**Films with (11-20) faces: minimum direct gap and ionisation energy**

Below are 17 films with (11-20) faces. For each one the table gives the minimum direct gap and ionisation energy, as calculated with PBEsol+D3 in SIESTA. Before these calculations, the crystal structures were relaxed with PBE.

```
crystal            crystal structure    film  minimum direct gap (eV)  ionisation energy (eV)
MgZn4SeS4(11-20)                 R3m   7.8 Å                      2.8                    6.09
MgZn3Se2S2(11-20)               P3m1   6.0 Å                      2.7                    5.90
MgCd2SeS2(11-20)                P3m1   4.2 Å                      2.6                    6.13
MgZnO2(11-20)                   P3m1   6.6 Å                      2.3                    5.62
AlIn2P3(11-20)                  P3m1   4.1 Å                      2.1                    5.60
AlGaO3(11-20)                    R3c   9.9 Å                      2.1                    7.08
AlInAsP(11-20)                   R3m   4.1 Å                      2.0                    5.50
MgCd4Se5(11-20)                  R3m   8.7 Å                      1.7                    5.82
Mg2ZnCdO4(11-20)                P3m1   6.7 Å                      1.6                    5.50
AlGa4Sb5(11-20)                  R3m   4.4 Å                      1.4                    4.82
Cd3Hg2SeS4(11-20)                R3m   8.5 Å                      1.4                    5.68
Zn3CdO4(11-20)                  P3m1   6.7 Å                      1.2                    5.76
ZnCdO2(11-20)                    R3m   6.9 Å                      1.0                    5.57
GaAlSb2(11-20)                   R3m  13.2 Å                      0.8                    4.57
InN(11-20)                  wurtzite   7.2 Å                      0.7                    5.35
AlGa2AsP2(11-20)                P3m1   5.9 Å                      0.5                    5.35
Al2InSb3(11-20)                 P3m1   6.7 Å                      0.4                    4.75
```

On the whole, minimum direct gap and ionisation energy go together here: where the minimum direct gap is larger, the ionisation energy is usually higher too. Exceptions exist. For AlInAsP(11-20), the minimum direct gap is 2.0 eV and the ionisation energy 5.50 eV, for Zn3CdO4(11-20) they are 1.2 eV and 5.76 eV, so the minimum direct gap of AlInAsP(11-20) is larger while its ionisation energy is lower. The highest ionisation energy in the table belongs to AlGaO3(11-20) (7.08 eV). The lowest ionisation energy belongs to GaAlSb2(11-20) (4.57 eV).